## Point defects in crystals that contain zirconium: defect formation energy and density of states near the Fermi level from calculation

The defect formation energy and density of states near the Fermi level shown for these 10 point defects in crystals that contain zirconium are calculated values, obtained with PBEsol in GPAW.

```
crystal    crystal structure                                            defect  defect formation energy (eV)  DOS within 0.4 eV of the Fermi level (states/eV per atom)
ZrHfCN                   R3m                 N-on-C antisite, cell of 28 atoms                         −1.93                                                      0.238
ZrTiNO                   R3m               Ti-on-Zr antisite, cell of 28 atoms                          0.11                                                      0.413
Zr2Hf2C3N                R3m                 C-on-N antisite, cell of 32 atoms                          2.00                                                      0.157
Zr3Cu4Si2              P-62m                 Si interstitial, cell of 28 atoms                          2.19                                                      0.404
Zr2As3Se                P4mm        As vacancy (5-fold site), cell of 23 atoms                          2.58                                                      0.341
ZrHfTa2O8                 Pm        Ta vacancy (site 1 of 2), cell of 23 atoms                          2.67                                                      0.320
ZrN                NiAs type                       N vacancy, cell of 35 atoms                          3.58                                                      0.291
ZrCuSiAs              P4/nmm                 As interstitial, cell of 33 atoms                          3.59                                                      0.323
Zr2HfCN2               P-3m1                      Zr vacancy, cell of 23 atoms                          5.36                                                      0.164
ZrP2                    Pnma  Zr-on-P antisite (6-fold site), cell of 24 atoms                          5.63                                                      0.330
```

Set against each other, the densities of states near the Fermi level and defect formation energies of these crystals scatter without a clear pattern. These are neutral defects. Their energies are calculated for atoms exchanged with the pure elements.